Crystals of space group Cmmm compared by mean nearest-neighbour distance and formation energy

Using MACE and the MACE-MPA-0 method, we computed the mean nearest-neighbour distance and formation energy for 11 crystals of space group Cmmm, and the table gathers them in one place.

```
crystal,mean nearest-neighbour distance (Å),formation energy (eV/atom)
ScTaAl2O7,1.9362,-2.882
HfNb3S8,2.4460,-0.993
RhIr3O8,1.9810,-0.948
Ta3NbC4,2.2328,-0.615
ZrHfTi6Si8,2.6216,-0.518
Ti2SiGe,2.5979,-0.492
LaNi2Pd3,2.6603,-0.474
V2ZnAl5,2.6038,-0.214
Fe7Co5Ni2,2.4619,-0.023
W3Mo,2.7428,-0.003
CuRh,2.5873,0.137
```

As a rule of thumb, the formation energy follows the mean nearest-neighbour distance here. A crystal whose mean nearest-neighbour distance is larger mostly has a formation energy that is higher. The tendency does not hold everywhere. Compared with Fe7Co5Ni2, ZrHfTi6Si8 has a larger mean nearest-neighbour distance (2.6216 Å against 2.4619 Å) but a lower formation energy (-0.518 eV/atom against -0.023 eV/atom). The mean nearest-neighbour distance ranges from 1.9362 Å for ScTaAl2O7 up to 2.7428 Å for W3Mo.